This table gathers calculated values of minimum optical phonon frequency and volume per atom for 15 crystals of two elements. The calculations used CHGNet 0.3.0 and were run in the chgnet package. Unlike the other columns, the mean atomic mass follows from the composition.

| crystal | structure | min. optical phonon at Γ (cm⁻¹) | volume per atom (Å³) | mean atomic mass (u) |
|---|---|---|---|---|
| Y2O3 | P-3m1 | 117.48 | 13.9 | 45 |
| Cu3Pt | Cu3Au type | 89.08 | 13.0 | 96 |
| In2Se3 | Imm2 | 22.60 | 31.3 | 93 |
| CuO | P4_2/mmc | 127.98 | 11.1 | 40 |
| PrHg2 | P6/mmm | 11.41 | 26.5 | 181 |
| ZnIn | WC type | 43.59 | 22.2 | 90 |
| ZrO2 | P4_2/mnm | 112.35 | 13.3 | 41 |
| In2S3 | Imm2 | 24.79 | 28.4 | 65 |
| Sn6O | P-31m | -223.62 | 24.8 | 104 |
| SnS2 | Fd-3m | 65.02 | 24.9 | 61 |
| TaW | Cmmm | 34.58 | 17.1 | 182 |
| NiCu | P4/mmm | 152.88 | 11.2 | 61 |
| VGa | Cmcm | 49.06 | 14.3 | 60 |
| ScPt3 | Cu3Au type | 71.05 | 16.3 | 158 |
| CaB6 | Pm-3m | 91.91 | 10.1 | 15 |

The volume per atom and the minimum optical phonon frequency broadly move in opposite directions: where the volume per atom is larger, the minimum optical phonon frequency is mostly lower. For In2S3 and Sn6O the pattern is reversed: In2S3 leads in volume per atom (28.4 Å³ against 24.8 Å³), yet its minimum optical phonon frequency is higher (24.79 cm⁻¹ against -223.62 cm⁻¹). Sn6O and SnS2 are close in volume per atom (24.8 Å³, 24.9 Å³) yet far apart in minimum optical phonon frequency (-223.62 cm⁻¹, 65.02 cm⁻¹).

In the phonon table, negative frequencies denote imaginary modes, which indicate that the structure is not stable in this form.